## Summary of minimum direct gaps across crystals that contain sodium

Entries: 13 crystals that contain sodium. Columns: minimum direct gaps, as calculated with SCAN in VASP. Geometries come from an earlier relaxation with PBE. The mean atomic mass follows directly from the formula and is not a calculated value.

| crystal | minimum direct gap (eV) | mean atomic mass (u) |
|---|---|---|
| NaLiB2O4 (I-4) | 7.463 | 14.4 |
| NaBr (rock salt) | 4.804 | 51.4 |
| NaLaHf2O6 (Amm2) | 4.530 | 61.5 |
| Rb3Na2Br5 (I4/mmm) | 4.404 | 70.2 |
| NaAlO2 (Pna2_1) | 4.357 | 20.5 |
| NaLaZr2O6 (Fm-3m) | 3.145 | 44.0 |
| Na4PdPtF12 (R-3m) | 2.090 | 34.5 |
| Na3Ag2F5 (Immm) | 1.769 | 38.0 |
| NaNbO2 (P6_3/mmc) | 1.743 | 37.0 |
| NaLi4Ag3S4 (P-43m) | 1.462 | 41.9 |
| NaZr2BiO6 (Fm-3m) | 0.997 | 51.0 |
| NaBS2 (R3m) | 0.874 | 24.5 |
| Na2Bi2Te3Se (Imm2) | 0.443 | 115.7 |

Knowing the minimum direct gap of a crystal here says little about its mean atomic mass. For Rb3Na2Br5 and NaAlO2 the minimum direct gap is close, 4.404 eV against 4.357 eV, while the mean atomic mass clearly differs, 70.2 u against 20.5 u. The minimum direct gap ranges from 0.443 eV for Na2Bi2Te3Se to 7.463 eV for NaLiB2O4.